Calculations with PBE, performed in VASP 6.6.1, provide the maximum atomic spin moment, volume per atom and formation energy of the 11 crystals of space group I-42m gathered in the following table.

```
crystal     max. spin moment of an atom (μB)  volume per atom (Å³)  formation energy (eV/atom)
NaMn2InTe4                               4.1                 34.70                       -0.36
NaMn2InSe4                               4.1                 27.80                       -0.63
MnCu2SnSe4                               4.1                 24.24                       -0.33
NaMn2InS4                                4.1                 23.83                       -0.73
Ba2Mg17Co4                               0.0                 21.57                        0.08
MnCu2SnS4                                4.1                 20.68                       -0.41
In8Fe3Ni2                                2.6                 19.05                        0.21
Zn8Fe3Cu2                                2.5                 13.50                        0.02
Mn6Zn2Cu5                                3.0                 13.05                        0.17
CoCu2SiO4                                2.4                 11.39                       -1.23
V4Ni8CuB2                                0.9                 11.39                        0.05
```

For the 6 entries that contain manganese, the mean maximum atomic spin moment comes to 3.9 μB. The other entries average 1.7 μB. Crystals with a larger volume per atom tend to have a larger maximum atomic spin moment as well. An example of an exception is provided by Ba2Mg17Co4 and Mn6Zn2Cu5. The volume per atom is larger for Ba2Mg17Co4 (21.57 Å³) than for Mn6Zn2Cu5 (13.05 Å³), but the maximum atomic spin moment is smaller for Ba2Mg17Co4, at 0.0 μB against 3.0 μB.